We calculated the change in volume per atom and distance to the site's neighbours of 17 point defects in crystals that contain germanium with r2SCAN in GPAW 26.7.0 and list the results below.

| crystal | crystal structure | defect | change in volume (%) | mean distance to neighbours (Å) |
|---|---|---|---|---|
| SiGe2 | P3m1 | N-doped, cell of 24 atoms | -4.48 | 2.098 |
| Si7Ge | Pm | 14.3% P | -1.85 | 2.345 |
| Si3Ge4Sn | P-43m | Al-doped, cell of 32 atoms | -1.16 | 2.443 |
| Ge | diamond | 6.25% Li | -0.42 | 2.765 |
| Si2Ge3C | P3m1 | Ga-doped, cell of 24 atoms | 0.00 | 2.356 |
| Si7Ge2C3 | Cm | As-doped, cell of 36 atoms | 0.18 | 2.371 |
| Ge3Sn3N8 | C2 | Al-doped, cell of 28 atoms | 0.39 | 1.873 |
| Si5Ge3 | Cm | Ga-doped, cell of 32 atoms | 0.44 | 2.417 |
| GeC | rock salt | B-doped, cell of 32 atoms | 1.32 | 2.226 |
| HfGeSn2O8 | Immm | In-doped, cell of 24 atoms | 1.46 | 2.133 |
| SiGe7 | P3m1 | In-doped, cell of 32 atoms | 1.81 | 2.562 |
| Ti3GeC2 | P6_3/mmc | 25% B | 2.23 | 2.198 |
| Mg2Ge | antifluorite | Sb-doped, cell of 24 atoms | 2.35 | 2.933 |
| ZrGeO4 | Pmn2_1 | Bi-doped, cell of 24 atoms | 2.35 | 2.187 |
| Si8GeC7 | Pm | 14.3% B | 2.47 | 2.006 |
| Si3Ge2C | P3m1 | 16.7% Sb | 7.61 | 2.349 |
| ZnCu2GeSe2S2 | Pmn2_1 | 25% I | 7.97 | 2.779 |

The change in volume per atom and the distance to the site's neighbours show no clear relation in this table. The smallest distance to the site's neighbours, 1.873 Å, belongs to Al-doped Ge3Sn3N8, and the largest, 2.933 Å, to Sb-doped Mg2Ge.